**Crystals that contain gallium: mean nearest-neighbour distance and density**

The table gives calculated values of the mean nearest-neighbour distance and density for 18 crystals that contain gallium. The calculations were done in VASP with PBEsol.

\begin{tabular}{lrrr}
\hline
crystal & structure & mean nearest-neighbour distance (Å) & density (g/cm³) \\
\hline
GaAgO2 & P6\_3/mmc & 2.02 & 7.29 \\
GaAgTeSe & Cm & 2.66 & 7.22 \\
Ga3Sn5 & R-3m & 3.22 & 7.03 \\
GaIn2Sb2As & C2/m & 2.79 & 7.00 \\
ScGa2Ni2 & I4/mmm & 2.45 & 6.84 \\
Al2GaIn2N5 & Cm & 1.95 & 5.65 \\
Ga3InB2As6 & P3m1 & 2.28 & 5.40 \\
Ga2In5As6P & R3m & 2.54 & 5.40 \\
Sc5GaInN7 & Cm & 2.20 & 5.39 \\
AlGa3InAs5 & R3m & 2.47 & 5.06 \\
GaCuI4 & I-4 & 2.57 & 5.00 \\
Ga4SbAsP2 & Pm & 2.41 & 4.93 \\
Cs2GaAuCl6 & Fm-3m & 2.67 & 4.75 \\
Al3Ga2InPN5 & Cm & 1.97 & 4.65 \\
Ga4SbAsP4 & R3m & 2.39 & 4.47 \\
Ga3InP4 & Pmm2 & 2.38 & 4.36 \\
Al5GaAs6 & Cm & 2.46 & 3.95 \\
Mg14VGa & Amm2 & 3.04 & 2.26 \\
\hline
\end{tabular}

Among these crystals, the density is highest for GaAgO2 (7.29 g/cm³) and lowest for Mg14VGa (2.26 g/cm³). The density and the mean nearest-neighbour distance do not seem to be related in any clear way for these crystals. GaAgO2 and GaAgTeSe have nearly the same density (7.29 g/cm³ and 7.22 g/cm³), but their mean nearest-neighbour distance is clearly different, 2.02 Å for GaAgO2 and 2.66 Å for GaAgTeSe.